### Table of gap between filled and empty levels and defect formation energy for point defects in crystals that contain magnesium

This page collects the gap between filled and empty levels and defect formation energy of 9 point defects in crystals that contain magnesium, as calculated with PBE in the unnamed plane-wave code.

\begin{tabular}{lrrrr}
\hline
crystal & crystal structure & defect & gap between filled and empty levels (eV) & defect formation energy (eV) \\
\hline
MgGeO3 & C2/m & Mg vacancy, cell of 29 atoms & 0.000 & 9.5 \\
MgZn4CdO6 & Cm & Zn vacancy (site 1 of 4), cell of 35 atoms & 0.000 & 5.2 \\
Mg2SiO4 & spinel & Si vacancy, cell of 55 atoms & 0.000 & 15.7 \\
MgZnCdTe3 & P3m1 & Cd-on-Te antisite (next to 3 Mg and 1 Zn), cell of 24 atoms & 0.022 & 3.7 \\
Mg2Zn3O5 & R3m & Mg interstitial, cell of 31 atoms & 0.520 & 0.7 \\
MgZn3Hg2S6 & Cm & Zn interstitial, cell of 25 atoms & 0.811 & 1.1 \\
Mg2ZnHgO4 & Amm2 & Zn-on-Hg antisite, cell of 32 atoms & 0.888 & -2.6 \\
Mg2ZnCdTe4 & Cm & Te vacancy (next to 1 Cd, 2 Mg and 1 Zn), cell of 31 atoms & 1.269 & 2.9 \\
MgZn5S6 & Cm & S vacancy (site 1 of 6), cell of 35 atoms & 1.980 & 3.7 \\
\hline
\end{tabular}

Of the crystals in the table, 5 contain oxygen. Their mean gap between filled and empty levels is 0.282 eV, while that of the others is 1.020 eV. There is a general tendency here: where the defect formation energy is higher, the gap between filled and empty levels is usually smaller. Comparing the S vacancy in MgZn5S6 and the Mg interstitial in Mg2Zn3O5 shows an exception. The defect formation energy is higher for the S vacancy in MgZn5S6 (3.7 eV) than for the Mg interstitial in Mg2Zn3O5 (0.7 eV). The gap between filled and empty levels, however, is larger for the S vacancy in MgZn5S6 (1.980 eV) than for the Mg interstitial in Mg2Zn3O5 (0.520 eV).

The defects are neutral, and their energies are for atoms exchanged with the pure elements.